Notes on crystals that contain hafnium: maximum zone-centre phonon frequency without LO shift and bulk modulus

This table gives the maximum zone-centre phonon frequency without LO shift and bulk modulus of 8 crystals that contain hafnium. The values are results of calculations with MACE-MPA-0+D3(BJ) in MACE. The mean atomic mass in the table was not computed. It is fixed by the chemical formula.

| crystal | structure | max. phonon at Γ, no LO shift (cm⁻¹) | mean atomic mass (u) | bulk modulus (GPa) |
|---|---|---|---|---|
| Zr3Hf3Ge2O16 | C2 | 751.58 | 50.4 | 213 |
| Sr2ZrHfO6 | P4/m | 764.71 | 54.1 | 154 |
| YScHf2O7 | C2 | 816.38 | 54.8 | 99 |
| Zr3HfS8 | C2/c | 365.58 | 59.1 | 85 |
| Hf2SeS3 | P3m1 | 326.62 | 88.7 | 40 |
| Hf3Se2S4 | Cm | 319.79 | 91.3 | 39 |
| Hf2Se3S | P3m1 | 303.13 | 104.3 | 34 |
| Hf2Se3S | Pm | 292.58 | 104.3 | 36 |

On the whole, the bulk modulus is lower where the mean atomic mass is higher. This is a tendency, not a law. The mean bulk modulus is 47 GPa among the 5 crystals that contain sulfur. It is 155 GPa among all other entries.

Calculations of this kind do not show whether all of these crystals can be made. Some of them exist only on paper.